# Crystals that contain magnesium: band gap, volume per atom and effective electron mass

This table contains 13 crystals that contain magnesium. Their band gap, volume per atom and effective electron mass were computed with r2SCAN in VASP 6.6.1. These results do not indicate whether every crystal listed can be made, and some of the crystals exist only on paper.

| crystal | structure | band gap (eV) | volume per atom (Å³) | electron mass (mₑ) |
|---|---|---|---|---|
| Mg4HfSiO8 | C2/m | 4.023 | 10.61 | 0.459 |
| MgAlNO | Pmc2_1 | 3.492 | 11.07 | 0.316 |
| MgAlInO4 | Imma | 3.382 | 11.13 | 0.324 |
| Mg2ZnCd3O6 | Cm | 1.048 | 13.96 | 0.207 |
| CaMgNCl | I-4m2 | 1.947 | 17.13 | 0.261 |
| Mg2ZnCd3S6 | P2/m | 0.753 | 19.27 | 0.233 |
| Mg4AsCl5 | P-62m | 3.191 | 24.84 | 0.324 |
| MgSiSbAs | I2_12_12_1 | 1.006 | 26.63 | 0.190 |
| Mg2Cd2TeSeS2 | Amm2 | 1.640 | 27.23 | 0.197 |
| Mg2PbSe2S | Cmc2_1 | 2.485 | 28.52 | 0.949 |
| MgZn2CdTe4 | P-4m2 | 1.712 | 31.45 | 0.131 |
| MgZnCd2Te4 | Pm | 1.489 | 33.14 | 0.124 |
| MgHg2PbTe4 | R3m | 0.468 | 37.85 | 0.106 |

In most cases, the effective electron mass is larger where the band gap is larger. An exception is formed by MgZn2CdTe4 and Mg2ZnCd3S6: MgZn2CdTe4 has the larger band gap (1.712 eV against 0.753 eV), yet its effective electron mass is smaller (0.131 mₑ against 0.233 mₑ). Among the crystals listed, Mg4HfSiO8 has the largest band gap, at 4.023 eV, and MgHg2PbTe4 the smallest, at 0.468 eV.